# Work function and surface energy calculated for films that contain germanium

Calculations with PBE, run in Quantum ESPRESSO, gave the work function and surface energy of 9 films that contain germanium, which are listed in the table.

\begin{tabular}{lrrrr}
\hline
crystal & crystal structure & film & work function (eV) & surface energy (J/m²) \\
\hline
TiVSi3Ge(100) & C2 & 8.3 Å & 4.284 & 1.7 \\
RhGe(11-20) & wurtzite & 7.4 Å & 4.348 & 0.7 \\
Pt2SiGe(010) & P2\_1/m & 5.5 Å & 4.741 & 1.2 \\
GePbO4(010) & Cmmm & 3.4 Å & 6.013 & 1.1 \\
NiPdSiGe(110) & Pmm2 & 7.1 Å & 4.706 & 0.7 \\
MnGeSn(100) & P4/nmm & 8.6 Å & 4.365 & 0.6 \\
Ge3SnPb2(100) & I-4m2 & 9.0 Å & 4.295 & 0.5 \\
ZnGeN2(10-10) & R-3m & 5.2 Å & 5.282 & 1.0 \\
TiNiGe(010) & Pnma & 7.5 Å & 4.400 & 2.2 \\
\hline
\end{tabular}

In this table, the surface energy and the work function showed no clear relation. GePbO4(010) gave the largest work function of all the crystals listed (6.013 eV), and TiVSi3Ge(100) gave the smallest work function (4.284 eV).